Calculated values of density of states near the Fermi level and work function for films with (101) faces

Calculations with r2SCAN in the unnamed plane-wave code yield the density of states near the Fermi level and work function for 15 films with (101) faces. These values make up the table.

```
crystal,crystal structure,film,DOS within 0.2 eV of the Fermi level (states/eV per atom),work function (eV)
ZnAuPd2(101),–,"9 Å, Au at the surface",0.267,5.20
Co2SiSn3(101),–,"8 Å, Si at the surface",0.656,4.64
CoSn2(101),I4/mcm,6.1 Å,0.633,4.36
Cu2Ag3(101),P4/nmm,8.4 Å,0.309,4.23
Nb2Ni(101),I4/mcm,11.4 Å,1.077,4.14
Ti5AlSb2(101),I4/mcm,6.9 Å,1.146,3.79
V8Pt(101),I4/mmm,11.4 Å,1.038,3.76
Nb8Ru(101),I4/mmm,9.2 Å,0.966,3.66
Zr2Al(101),I4/mcm,16.9 Å,1.034,3.62
Zr2Ni(101),I4/mcm,4.0 Å,1.122,3.55
Th4AgHg(101),–,"9 Å, Hg at the surface",1.285,3.44
Th2Ag(101),I4/mcm,4.5 Å,1.134,3.23
Th3Ge2(101),P4/mbm,5.5 Å,1.118,3.19
Th2Cu(101),I4/mcm,6.7 Å,1.293,3.18
Th4AlGa(101),–,"9 Å, Ga at the surface",1.067,3.12
```

At 5.20 eV, the work function of ZnAuPd2(101) is the largest in the table. At the other end stands Th4AlGa(101), with 3.12 eV. The work function mostly falls as the density of states near the Fermi level rises.

Ti5AlSb2(101) and Th4AlGa(101) form an exception. The density of states near the Fermi level of Ti5AlSb2(101) (1.146 states/eV per atom) is higher than that of Th4AlGa(101) (1.067 states/eV per atom). Even so, the work function of Ti5AlSb2(101) (3.79 eV) is larger than that of Th4AlGa(101) (3.12 eV). Averaged over the 5 crystals that contain thorium, the work function is 3.23 eV. For the remaining crystals the mean is 4.09 eV.